Data on films that contain silver: band gap, surface energy, ionisation energy and electron affinity

Listed here are 10 films that contain silver with their band gap, surface energy, ionisation energy and electron affinity, all calculated with HSE06 using the unnamed plane-wave code.

```
crystal          crystal structure    film  band gap (eV)  surface energy (J/m²)  ionisation energy (eV)  electron affinity (eV)
BaAgP(11-20)              P6_3/mmc   6.6 Å           0.65                   0.82                   3.824                    3.18
CdAg2SiS4(100)               I-42m  13.8 Å           1.70                   0.65                   6.644                    4.94
GaAg2BS4(100)                  I-4   8.2 Å           2.68                   0.59                   6.406                    3.73
BaAgSeF(100)                P4/nmm   4.3 Å           2.09                   0.50                   4.763                    2.67
Ag2SeO4(001)                  Fddd   6.3 Å           3.12                   0.27                   7.929                    4.81
ZnGaAgSe3(010)                  Cm   8.0 Å           2.49                   0.26                   6.240                    3.75
InCdAgSe3(010)                  Cm   4.3 Å           2.36                   0.23                   6.029                    3.67
Ag3PSe4(100)                Pmn2_1   7.8 Å           2.45                   0.18                   6.033                    3.59
Ag2SnSeS2(100)              Cmc2_1  12.2 Å           1.85                   0.12                   5.952                    4.10
Ag2SnTe2Se(010)             Cmc2_1  20.1 Å           0.87                   0.10                   5.378                    4.51
```

Crystals with a larger band gap tend to have a higher ionisation energy as well. InCdAgSe3(010) is an exception: its band gap is larger than that of CdAg2SiS4(100) (2.36 eV against 1.70 eV), yet its ionisation energy is lower (6.029 eV against 6.644 eV). Of the crystals listed, Ag2SeO4(001) has the largest band gap (3.12 eV) and BaAgP(11-20) the smallest band gap (0.65 eV).